### Calculated density and mean nearest-neighbour distance of crystals of three elements

Below are the density and mean nearest-neighbour distance of 10 crystals of three elements. All values come from BEEF-vdW calculations run in VASP 6.6.1.

```
crystal           density (g/cm³)  mean nearest-neighbour distance (Å)
Al7Co5Pt2 (P2/m)              8.2                                2.499
TaVO5 (P-1)                   6.4                                1.805
ZnGa2O4 (spinel)              5.9                                2.014
In2AsP (P4/mmm)               6.0                                2.846
TaWSi4 (P4/nmm)               9.4                                2.640
LuNbO4 (I4_1/a)               7.4                                1.955
RuWO4 (Cmmm)                  8.6                                1.980
RuSiO4 (Cmmm)                 5.7                                1.827
Y2Si2S7 (C2/m)                2.8                                2.233
Y2Si2Se7 (C2/m)               4.1                                2.391
```

The density and the mean nearest-neighbour distance appear unrelated in this table, at least in any clear way. The highest density in the table belongs to TaWSi4 (9.4 g/cm³), and the lowest to Y2Si2S7 (2.8 g/cm³).